### Data set: maximum atomic spin moment and formation energy of crystals of four elements

For 8 crystals of four elements, we report the maximum atomic spin moment and formation energy as obtained from calculations with PBE+U, run in VASP.

\begin{tabular}{lrr}
\hline
crystal & max. spin moment of an atom (μB) & formation energy (eV/atom) \\
\hline
Gd4Ga6In6Ni (Im-3m) & 6.95 & -0.43 \\
CdFeNiO4 (Cmcm) & 4.14 & -1.21 \\
Rb3VMn2O6 (P-1) & 3.83 & -2.00 \\
Li6TiFe5O12 (C2) & 4.27 & -2.14 \\
Sr3CrPtO6 (C2/c) & 3.68 & -2.44 \\
Sr3VMnO7 (Amm2) & 3.61 & -2.82 \\
KCrCoF6 (C2/c) & 2.91 & -2.85 \\
Sr3MnO4F (Cc) & 3.71 & -2.95 \\
\hline
\end{tabular}

The formation energy ranges from -2.95 eV/atom for Sr3MnO4F up to -0.43 eV/atom for Gd4Ga6In6Ni. As a rule, though not without exceptions, the crystals whose formation energy is higher are also those whose maximum atomic spin moment is larger. An example that runs the other way is Sr3VMnO7, whose formation energy of -2.82 eV/atom is higher than the -2.95 eV/atom of Sr3MnO4F, while its maximum atomic spin moment, 3.61 μB, is smaller than the 3.71 μB found for Sr3MnO4F. The 3 crystals that contain strontium have a mean formation energy of -2.74 eV/atom, compared with -1.73 eV/atom for the rest.